## Crystals that contain tantalum compared by Debye temperature and mean nearest-neighbour distance

The table lists the Debye temperature and mean nearest-neighbour distance of 10 crystals that contain tantalum, calculated with PET-OMat-S in UPET. No calculation is needed for the mean atomic mass, which the formula fixes.

```
crystal	structure	elastic Debye temperature (K)	mean atomic mass (u)	mean nearest-neighbour distance (Å)
TaSi5C6	P3m1	765	32.8	1.9179
TiTaAl9Mo	Fmm2	557	47.3	2.6901
Hf2TiTaO8	Pmmm	501	59.5	2.0366
Ti3TaSi4Ge4	C2	504	60.6	2.5680
Ta2NbWO8	C2/m	431	63.9	2.0361
Ta2Mo2Si7Ge	Imm2	568	68.6	2.6618
Ta4WCN4	P3m1	541	97.6	2.2106
Ta5NbB4	P4/m	494	104.1	2.2411
TaAl2Pt	I4/mmm	186	107.5	2.8213
ZrTa	Cmmm	140	136.1	2.9501
```

In this set, the Debye temperature is highest for TaSi5C6 (765 K) and lowest for ZrTa (140 K). On the whole, entries whose mean atomic mass is higher show a lower Debye temperature.

Ta2Mo2Si7Ge runs against this trend: its mean atomic mass is higher than that of Hf2TiTaO8 (68.6 u against 59.5 u), yet its Debye temperature, at 568 K, is higher than the 501 K of Hf2TiTaO8. For the 3 crystals that contain silicon, the mean Debye temperature is 612 K, compared with 407 K for all other entries. As with all such calculations, it remains open whether all of these crystals can be made. Several exist only on paper.